This entry covers 8 crystals of space group Amm2. Their Debye temperature, density and formation energy were calculated with MACE-MPA-0, using MACE 0.3.16.

```
crystal	elastic Debye temperature (K)	density (g/cm³)	formation energy (eV/atom)
CsRbCa2Y2Te6	132.29	4.22	-1.3516
Ge3SnPb3C	169.49	7.29	0.5344
PtIr3Si2Ge2	291.09	13.91	-0.3508
Ta3CoPd2Ge3	325.35	12.45	-0.3500
Zr3Ta3Mo2Si4	415.09	9.29	-0.5656
BaSiO3	430.38	5.08	-2.8106
Al3CoNiCu	440.79	5.80	-0.3403
Ta3Nb3Si4	473.89	10.04	-0.6260
```

Knowing the Debye temperature of a crystal in this table says little about its formation energy. The Debye temperature is highest for Ta3Nb3Si4, with 473.89 K. It is lowest for CsRbCa2Y2Te6, with 132.29 K. Averaged over the 4 crystals that contain silicon, the Debye temperature is 402.61 K. Averaged over all others, it is 266.98 K.